Below are the work function and mean nearest-neighbour distance of 13 films that contain magnesium, each obtained from a PBE calculation in VASP.

\begin{tabular}{lrrrr}
\hline
crystal & crystal structure & film & work function (eV) & mean nearest-neighbour distance (Å) \\
\hline
SrMg(110) & CsCl type & 14.8 Å & 2.806 & 3.5348 \\
CaLaMg2(11-20) & – & 7 Å, La at the surface & 2.698 & 3.3524 \\
Mg5Cd(010) & C2/m & 4.8 Å & 3.495 & 3.0489 \\
Mg3Cd2Pb(110) & – & 8 Å, Pb at the surface & 3.856 & 2.9923 \\
MgCd(110) & – & 8 Å, Cd at the surface & 3.814 & 2.9796 \\
MgIn3Ag2(101) & – & 9 Å, Mg at the surface & 3.643 & 2.8357 \\
Li2MgAu2Sn(10-10) & – & 8 Å, Mg at the surface & 3.978 & 2.7912 \\
Mg4ZnPd(100) & C2/m & 10.1 Å & 3.376 & 2.7746 \\
Mg3Au(0001) & – & 13 Å, Mg at the surface & 3.320 & 2.7700 \\
MgInPd2(110) & – & 9 Å, In at the surface & 4.471 & 2.7314 \\
MgCuSn(110) & half-Heusler & 8.8 Å & 4.259 & 2.6656 \\
MgZnPd2(101) & – & 9 Å, Mg at the surface & 4.116 & 2.6321 \\
MgZnO2(11-20) & R-3m & 4.6 Å & 4.566 & 2.0724 \\
\hline
\end{tabular}

Of all entries, MgZnO2(11-20) shows the largest work function (4.566 eV) and CaLaMg2(11-20) the smallest work function (2.698 eV). In most cases, the mean nearest-neighbour distance is smaller where the work function is larger. One case against the trend: for Mg3Cd2Pb(110) the work function is 3.856 eV and the mean nearest-neighbour distance is 2.9923 Å, for Mg3Au(0001) the work function is 3.320 eV and the mean nearest-neighbour distance is 2.7700 Å. The larger work function here comes with the larger mean nearest-neighbour distance.